# Elastic constant C44 and lattice thermal conductivity at 300 K of crystals that contain magnesium

UPET 0.3.1 calculations with PET-OMat-S gave the elastic constant C44 and lattice thermal conductivity at 300 K of the 15 crystals that contain magnesium set out in the table.

| crystal | C44 (GPa) | lattice thermal conductivity at 300 K (W/(m K)) |
|---|---|---|
| MgAl2Se4 (I-42m) | 20.77 | 10 |
| Mg3Zn2O5 (R-3m) | 65.41 | 7 |
| Mg3Sb2 (P-3m1) | 13.94 | 1 |
| MgS (rock salt) | 53.35 | 15 |
| MgGa2Se4 (I-42m) | 20.42 | 9 |
| MgZn2SeS2 (I-4m2) | 34.82 | 11 |
| MgZn2Se2S (I-4m2) | 29.86 | 12 |
| Mg2ZnCdO4 (R-3m) | 61.85 | 6 |
| MgAl2O4 (spinel) | 139.65 | 29 |
| SrMg2AsP (P3m1) | 41.63 | 5 |
| LiMgSb (P6_3mc) | 13.38 | 3 |
| MgSiO3 (R3c) | 125.49 | 15 |
| MgCd2Te3 (I-4m2) | 17.53 | 5 |
| CsMg4P3 (P4/mmm) | 8.48 | 3 |
| CaMg2P2 (P-3m1) | 43.45 | 7 |

There is a general tendency in the table for a higher lattice thermal conductivity at 300 K to go with a higher elastic constant C44, although it does not hold for every pair. Compare MgZn2Se2S and Mg2ZnCdO4. Although MgZn2Se2S has the higher lattice thermal conductivity at 300 K (12 W/(m K), with 6 W/(m K) for Mg2ZnCdO4), its elastic constant C44 is lower, at 29.86 GPa against 61.85 GPa. Averaged over the 4 crystals that contain oxygen, the lattice thermal conductivity at 300 K is 14 W/(m K). For the remainder the average is 7 W/(m K).